Computed density of states near the Fermi level, density and mean nearest-neighbour distance across crystals of four elements

For 16 crystals of four elements, the density of states near the Fermi level, density and mean nearest-neighbour distance were calculated with PBEsol using VASP 6.6.1, and the results are collected in the following table.

| crystal | structure | DOS within 0.2 eV of the Fermi level (states/eV per atom) | density (g/cm³) | mean nearest-neighbour distance (Å) |
|---|---|---|---|---|
| AlInB2Sb4 | Cm | 0.135 | 5.513 | 2.404 |
| Al2RuBiO6 | R3 | 0.431 | 7.315 | 1.937 |
| InB3P2N2 | P3m1 | 0.098 | 4.431 | 1.831 |
| Ta2W3CN4 | Cm | 0.349 | 15.751 | 2.183 |
| Cu2AuSbO4 | P2/m | 0.501 | 8.056 | 2.014 |
| KYCuO3 | Imm2 | 0.161 | 5.035 | 2.053 |
| InAg7AuPb | Pm | 0.302 | 11.365 | 2.854 |
| TaCoNiRu | Pmmm | 0.903 | 13.112 | 2.609 |
| Sr2HfNbO6 | P4/m | 0.265 | 6.844 | 2.146 |
| Mn2Cu2PbAs | P4mm | 0.477 | 9.011 | 2.594 |
| NiAuPdGe | P3m1 | 0.623 | 12.303 | 2.520 |
| Nb3MoCN2 | I4mm | 0.527 | 8.451 | 2.118 |
| Al2In2PN3 | Pmm2 | 0.083 | 4.985 | 2.046 |
| CaLiAlHg | F-43m | 0.185 | 5.819 | 2.941 |
| HfCrRuN3 | I4mm | 0.439 | 10.396 | 2.061 |
| ZrTaCN | R3m | 0.296 | 10.809 | 2.223 |

On the whole, a higher density of states near the Fermi level goes with a higher density in this table. Compared with InAg7AuPb, Cu2AuSbO4 has the higher density of states near the Fermi level (0.501 states/eV per atom against 0.302 states/eV per atom). Even so, its density is lower: 8.056 g/cm³ against 11.365 g/cm³. At one end of the range lies TaCoNiRu, with a density of states near the Fermi level of 0.903 states/eV per atom. At the other lies Al2In2PN3, with 0.083 states/eV per atom.